### Computed mean nearest-neighbour distance and formation energy for crystals that contain vanadium

Here are the calculated mean nearest-neighbour distance and formation energy of 10 crystals that contain vanadium. Method: PBEsol, run in VASP 6.6.1. Mean atomic masses come from the formulas, not from the calculations.

```
crystal       structure  mean nearest-neighbour distance (Å)  mean atomic mass (u)  formation energy (eV/atom)
Li3VO4             Pnma                                 1.80                    17                      -2.428
Ti2NbVO8             Cm                                 1.87                    31                      -2.871
YVAl6              I4mm                                 2.75                    38                      -0.275
VCdO3              Cmmm                                 1.88                    42                      -1.589
V4Ni4Si3Ge           Pm                                 2.33                    50                      -0.584
ZrV2             I4/mmm                                 2.63                    64                       0.097
NbVGa2Pb4O12     I4/mmm                                 2.07                    65                      -1.856
VPb2SbO6           Pmm2                                 2.00                    68                      -1.598
VCo2PtSi2        P2_1/m                                 2.32                    70                      -0.624
VPt7Si5Ge3           Pm                                 2.45                   111                      -0.605
```

- Where the mean nearest-neighbour distance is larger, the formation energy is usually higher too.
- Not all crystals follow this. NbVGa2Pb4O12 has a larger mean nearest-neighbour distance than VCdO3, 2.07 Å against 1.88 Å. Its formation energy, -1.856 eV/atom, is still lower than the -1.589 eV/atom of VCdO3.
- In mean nearest-neighbour distance, Li3VO4 sits at the bottom with 1.80 Å. YVAl6 sits at the top with 2.75 Å.